Calculated band gaps of crystals of space group Pmm2

For 15 crystals of space group Pmm2, the band gaps were calculated with HSE06 in VASP and are given in the table. Before these calculations, the structures were relaxed with PBEsol. The mean atomic mass is given by the composition and needs no calculation.

| crystal | mean atomic mass (u) | band gap (eV) |
|---|---|---|
| Ba2LaTaO6 | 69 | 4.4 |
| ScNbPb2O6 | 65 | 3.5 |
| YScAl2N4 | 30 | 1.8 |
| Al4BiSb3 | 85 | 1.6 |
| AlIn3SbP3 | 73 | 1.3 |
| Sr2NbSbO6 | 49 | 1.2 |
| HgPbSeS | 130 | 1.0 |
| AlGa2InSb4 | 96 | 1.0 |
| AlGaIn2SbAs3 | 84 | 1.0 |
| LuGaAsP | 88 | 0.9 |
| AlGaIn2Sb4 | 102 | 0.9 |
| MgS3 | 30 | 0.0 |
| TiCrN2 | 32 | 0.0 |
| TiMoN2 | 43 | 0.0 |
| TiWN2 | 65 | 0.0 |

Within this table, the mean atomic mass cannot be read from the band gap. The 3 crystals that contain oxygen have a mean band gap of 3.0 eV. The others have a mean band gap of 0.8 eV.